Calculations with the unnamed code at the PBEsol level supply the volume per atom and density of the 15 crystals of three elements assembled in the table. Unlike the other entries, the mean atomic mass is taken from the formula rather than from the calculations.

```
crystal	volume per atom (Å³)	mean atomic mass (u)	density (g/cm³)
CaZrC4 (P2/m)	12.359	30	4.016
Lu3ZrP4 (Pm-3m)	19.446	93	7.899
LaPd2As2 (I4/mmm)	18.994	100	8.770
HfAlC2 (P-6m2)	13.128	57	7.257
SmGa3Pt (I-4m2)	18.583	111	9.912
Ba3GaO (Pm-3m)	30.588	100	5.404
BaMo3Se3 (P6_3/m)	21.616	95	7.266
Al4NiMo (I4/mmm)	16.945	44	4.288
Si5GeN8 (Pm)	10.769	23	3.581
Ta2Al3Pt (P6_3/mmc)	15.249	106	11.578
HfTi2N (Cmmm)	14.468	72	8.270
FeCo6Pt (Cmcm)	11.199	76	11.205
V6BC3 (Amm2)	9.087	35	6.441
GaCuS2 (Pmn2_1)	15.590	49	5.256
CuAgRh2 (Cm)	13.887	94	11.277
```

The volume per atom spans the range from 9.087 Å³ for V6BC3 to 30.588 Å³ for Ba3GaO. On the whole, the volume per atom and the mean atomic mass rise together: where the volume per atom is larger, the mean atomic mass is usually higher too. A counterexample is provided by Lu3ZrP4, whose volume per atom is larger than that of Ta2Al3Pt (19.446 Å³ against 15.249 Å³) while its mean atomic mass is lower (93 u against 106 u). Likewise, Al4NiMo has a larger volume per atom than FeCo6Pt, with 16.945 Å³ against 11.199 Å³, but its mean atomic mass of 44 u is nonetheless lower than that of FeCo6Pt, which is 76 u. A mean volume per atom of 21.587 Å³ is found for the 3 crystals that contain gallium, whereas the others reach an average of 14.762 Å³.